**Computed transverse speed of sound and effective electron mass of crystals of four elements**

The following 6 crystals of four elements were calculated with r2SCAN in VASP 6.6.1. The table gives their transverse speed of sound and effective electron mass.

```
crystal     structure  transverse speed of sound (km/s)  electron mass (mₑ)
MgBeHg2Te4       P3m1                              1.57                0.07
CsKMgSe2        P-4m2                              1.58                0.32
MgCd3Se2S2        R3m                              1.91                0.15
Th2SiGeO8       I-4m2                              2.92                0.73
Ba2BiPO6        Fm-3m                              3.18                0.42
YSc2InN4         P2/m                              4.72                0.33
```

The effective electron mass ranges from 0.07 mₑ for MgBeHg2Te4 to 0.73 mₑ for Th2SiGeO8. Crystals with a higher transverse speed of sound tend to have a larger effective electron mass as well, though not without exception. The tendency does not hold for YSc2InN4 and Th2SiGeO8. Although YSc2InN4 has a higher transverse speed of sound (4.72 km/s against 2.92 km/s), its effective electron mass is smaller (0.33 mₑ against 0.73 mₑ). Averaged over the 3 crystals that contain magnesium, the effective electron mass is 0.18 mₑ. For the rest of the table the mean is 0.49 mₑ.